Calculations with PET-OMat-S in UPET supplied the density, Young's modulus, bulk modulus and Poisson's ratio shown for the 19 crystals of space group Fmm2 in this table.

```
crystal        density (g/cm³)  Young's modulus (GPa)  bulk modulus (GPa)  Poisson's ratio
Fe3NiB2                  7.625                    289               221.1           0.2824
CoNi12PdPt2             11.092                    191               199.9           0.3408
Ag12Sn3Sb                9.408                     48                73.7           0.3907
MgZnCd2Se2S2             4.354                     52                51.8           0.3321
MnCu2SnSe2S2             4.870                     58                59.8           0.3394
Sr7CaIn2Bi2              4.453                     27                21.8           0.2899
Li2Ga2TeSe3              4.255                     44                35.0           0.2882
In2B2SbP3                4.859                     56                72.1           0.3701
Co7Pt                   10.931                    235               165.6           0.2632
Ga3InAs2N2               5.700                    107                85.8           0.2914
Fe2CoNiB2                7.855                    294               228.4           0.2855
Mg2Zn2TeSe3              4.205                     52                46.4           0.3132
Zn2Cd2Se3S               5.048                     56                51.6           0.3183
Cs2Ag2IBr5               4.569                     11                10.9           0.3365
La3Fe4Ru4B6              8.209                    177               172.7           0.3292
Al2B2P3N                 2.778                    205               133.6           0.2436
Al6Ag2AsP3Te4            4.207                     61                56.4           0.3186
Nb3W2Mo2                11.755                    201               219.9           0.3480
Cu2HgGeTe2S2             6.008                     53                51.6           0.3292
```

Sorting the table by bulk modulus shows the density changing in the same direction in most cases, if not in all. Compare Al2B2P3N with Zn2Cd2Se3S. The former has the higher bulk modulus, 133.6 GPa against 51.6 GPa, but its density is lower, 2.778 g/cm³ against 5.048 g/cm³. No crystal here exceeds Nb3W2Mo2 in density, and none falls below Al2B2P3N, whose value of 2.778 g/cm³ compares with 11.755 g/cm³ for Nb3W2Mo2.